**Films with (11-20) faces: electron affinity and minimum direct gap**

This section reports calculated electron affinity and minimum direct gap for 9 films with (11-20) faces. All values come from LDA calculations carried out in VASP. Each structure had already been relaxed with r2SCAN, and these calculations were performed on the resulting geometries.

```
crystal           crystal structure    film  electron affinity (eV)  minimum direct gap (eV)
Li2S(11-20)                P6_3/mmc   3.9 Å                     2.0                     2.92
Ga2PN(11-20)                    R3m   3.5 Å                     3.6                     2.44
Al4GaAsP4(11-20)                R3m   3.9 Å                     4.0                     2.17
MgCdTe2(11-20)                 P3m1   6.9 Å                     3.8                     2.03
KBiS2(11-20)                   R-3m   8.2 Å                     2.7                     1.99
Al2SbP(11-20)                  P3m1  10.2 Å                     4.2                     1.20
Al2In3As5(11-20)                R3m   8.4 Å                     4.2                     1.09
Al2GaAs3(11-20)                P3m1  10.1 Å                     4.6                     1.08
MgZn2N2(11-20)                P-3m1   6.6 Å                     4.0                     0.86
```

The electron affinity and the minimum direct gap broadly move in opposite directions: entries whose electron affinity is larger mostly have a minimum direct gap that is smaller. Al4GaAsP4(11-20) and KBiS2(11-20) illustrate an exception: the electron affinity of Al4GaAsP4(11-20) (4.0 eV) is larger than that of KBiS2(11-20) (2.7 eV), but the minimum direct gap of Al4GaAsP4(11-20) (2.17 eV) is larger than that of KBiS2(11-20) (1.99 eV).

Al2SbP(11-20) and MgZn2N2(11-20) also run against the tendency, in that the larger electron affinity belongs to Al2SbP(11-20) (4.2 eV, against 4.0 eV for MgZn2N2(11-20)), while the minimum direct gap of Al2SbP(11-20), 1.20 eV, is larger than the 0.86 eV found for MgZn2N2(11-20). In terms of minimum direct gap, Li2S(11-20) (2.92 eV) and MgZn2N2(11-20) (0.86 eV) mark the two ends of the range. A mean minimum direct gap of 1.39 eV is found for the 4 crystals that contain aluminium, and one of 2.05 eV for those that do not.